The table below lists the ionisation energy and minimum direct gap of 20 films with (010) faces, as calculated with PBEsol+D3(BJ) in GPAW 26.7.0. These calculations were based on structures that had earlier been relaxed with PBEsol.

| crystal | crystal structure | film | ionisation energy (eV) | minimum direct gap (eV) |
|---|---|---|---|---|
| Si2GeC(010) | Cm | 6.8 Å | 4.99 | 0.4 |
| Ga3SbAs2(010) | Imm2 | 18.5 Å | 4.50 | 0.6 |
| In3SbAsP(010) | Imm2 | 8.7 Å | 4.63 | 0.7 |
| Al2In2BAs5(010) | Cm | 7.9 Å | 5.18 | 0.8 |
| AlGa2SbAs2(010) | Imm2 | 4.1 Å | 4.99 | 1.1 |
| Ga2InAsP2(010) | Imm2 | 4.0 Å | 4.97 | 1.2 |
| Al2GaAsP2(010) | Imm2 | 17.6 Å | 5.33 | 1.5 |
| ZnCd2SeS2(010) | Imm2 | 6.1 Å | 5.57 | 1.7 |
| Zn3HgS4(010) | Cm | 7.7 Å | 6.10 | 2.0 |
| MgCdSe2(010) | Pmn2_1 | 8.5 Å | 6.22 | 2.1 |
| NaLiH4N2(010) | Fdd2 | 10.5 Å | 3.99 | 2.3 |
| GeTe2O6(010) | P2_1/c | 6.9 Å | 6.53 | 2.7 |
| CsPbBr3(010) | Pnma | 9.1 Å | 5.90 | 3.1 |
| CaH2(010) | Pnma | 7.1 Å | 4.35 | 3.2 |
| BaCSNCl(010) | P2_1/m | 9.1 Å | 5.71 | 4.0 |
| Ca2HF3(010) | – | 7 Å, H at the surface | 5.71 | 4.7 |
| Li5BrCl4(010) | Immm | 7.7 Å | 5.98 | 5.0 |
| Ca2BrF3(010) | – | 7 Å, Br at the surface | 7.50 | 5.2 |
| SiO2(010) | Cc | 4.4 Å | 8.04 | 5.9 |
| CaF2(010) | – | 7 Å, F at the surface | 7.86 | 6.7 |

The minimum direct gap and the ionisation energy generally rose together: a larger minimum direct gap mostly went with a higher ionisation energy. Compared with Al2In2BAs5(010), NaLiH4N2(010) had a larger minimum direct gap, 2.3 eV against 0.8 eV, and yet a lower ionisation energy, 3.99 eV against 5.18 eV, contrary to the tendency.